Table of mean nearest-neighbour distance and surface energy for films that contain carbon

The mean nearest-neighbour distance and surface energy of 8 films that contain carbon are listed below. They were computed with UPET 0.3.1, using PET-OMat-S.

\begin{tabular}{lrrrr}
\hline
crystal & crystal structure & film & mean nearest-neighbour distance (Å) & surface energy (J/m²) \\
\hline
SiC(100) & C2/m & 10.0 Å & 1.730 & 1.3 \\
VAlC2(10-10) & P6\_3mc & 5.7 Å & 1.963 & 1.6 \\
Al4C3(11-20) & R-3m & 6.6 Å & 1.958 & 1.8 \\
Si2PbC3(100) & Imm2 & 8.2 Å & 1.911 & 1.9 \\
VSiC2(11-20) & R3m & 7.7 Å & 1.862 & 2.1 \\
TiNb3C2N2(11-20) & P-6m2 & 4.6 Å & 2.021 & 2.6 \\
HfNbW2C3(11-20) & R3m & 7.9 Å & 2.099 & 2.7 \\
TiTaC2(11-20) & R-3m & 9.3 Å & 2.134 & 3.3 \\
\hline
\end{tabular}

Crystals with a larger mean nearest-neighbour distance mostly have a higher surface energy as well. There are exceptions. VAlC2(10-10) does not fit the pattern when set beside VSiC2(11-20). Its mean nearest-neighbour distance is larger (1.963 Å against 1.862 Å). Its surface energy is lower (1.6 J/m² against 2.1 J/m²).

The surface energy averages 1.8 J/m² over the 3 crystals that contain silicon. Over the rest it averages 2.4 J/m². The surface energy is highest for TiTaC2(11-20), with 3.3 J/m². It is lowest for SiC(100), with 1.3 J/m².